### Ionisation energy, surface energy, electron affinity and mean nearest-neighbour distance of films with (11-20) faces that contain antimony

The ionisation energy, surface energy, electron affinity and mean nearest-neighbour distance of 6 films with (11-20) faces that contain antimony were calculated with PBE, using GPAW 26.7.0, and are collected in the table.

| crystal | crystal structure | film | ionisation energy (eV) | surface energy (J/m²) | electron affinity (eV) | mean nearest-neighbour distance (Å) |
|---|---|---|---|---|---|---|
| AlGa3SbAs3(11-20) | P3m1 | 6.2 Å | 5.130 | 0.5 | 4.5 | 2.498 |
| Al3Ga2SbAs4(11-20) | R3m | 8.3 Å | 5.070 | 0.6 | 4.1 | 2.492 |
| InAlSb2(11-20) | P3m1 | 6.8 Å | 4.954 | 0.4 | 4.4 | 2.724 |
| InSb(11-20) | wurtzite | 7.0 Å | 4.915 | 0.3 | 4.2 | 2.848 |
| GaAlSb2(11-20) | R3m | 6.6 Å | 4.761 | 0.5 | 4.7 | 2.684 |
| AlInBiSb(11-20) | R3m | 9.2 Å | 4.500 | 0.4 | 3.8 | 2.751 |

The mean nearest-neighbour distance ranges from 2.492 Å for Al3Ga2SbAs4(11-20) to 2.848 Å for InSb(11-20). Crystals with a larger mean nearest-neighbour distance tend to have a lower surface energy.